**Surface energy, work function, density of states near the Fermi level and maximum atomic spin moment in films that contain cobalt**

For 9 films that contain cobalt I give here the surface energy, work function, density of states near the Fermi level and maximum atomic spin moment. The values come from my own calculations with PBE, run in SIESTA.

```
crystal        crystal structure   film  surface energy (J/m²)  work function (eV)  DOS within 0.2 eV of the Fermi level (states/eV per atom)  max. spin moment of an atom (μB)
CoSbO4(100)                I-4m2  7.8 Å                    0.7                5.44                                                        0.4                               1.8
CoPd(10-10)                 R-3m  3.9 Å                    1.9                4.53                                                        1.4                               2.1
CoNiPt2(110)                Pmmm  6.5 Å                    1.9                5.18                                                        1.4                               2.0
Al2CoRh(110)              P4/mmm  4.2 Å                    2.2                4.53                                                        0.9                               0.8
FeCo2Si(110)             Heusler  4.0 Å                    2.2                4.51                                                        0.8                               3.0
CoNiCuIr(110)               Pmm2  8.5 Å                    2.3                4.92                                                        1.2                               1.8
Fe2CoNi3(100)                 C2  8.1 Å                    2.3                4.74                                                        1.0                               2.9
CoRh(11-20)                 R-3m  6.6 Å                    2.4                4.17                                                        1.4                               2.1
AlCo2Ni(100)              I4/mmm  7.1 Å                    2.5                4.19                                                        1.4                               1.5
```

The work function ranges from 4.17 eV for CoRh(11-20) to 5.44 eV for CoSbO4(100). A higher surface energy mostly goes with a smaller work function in this table.

Compare CoNiCuIr(110) and CoPd(10-10). Although the surface energy of CoNiCuIr(110) (2.3 J/m²) is higher than that of CoPd(10-10) (1.9 J/m²), the work function of CoNiCuIr(110) (4.92 eV) is larger than that of CoPd(10-10) (4.53 eV). Another case that does not fit is Fe2CoNi3(100) compared with FeCo2Si(110). With 2.3 J/m² against 2.2 J/m², Fe2CoNi3(100) has the higher surface energy, and still its work function of 4.74 eV is larger than the 4.51 eV I obtain for FeCo2Si(110).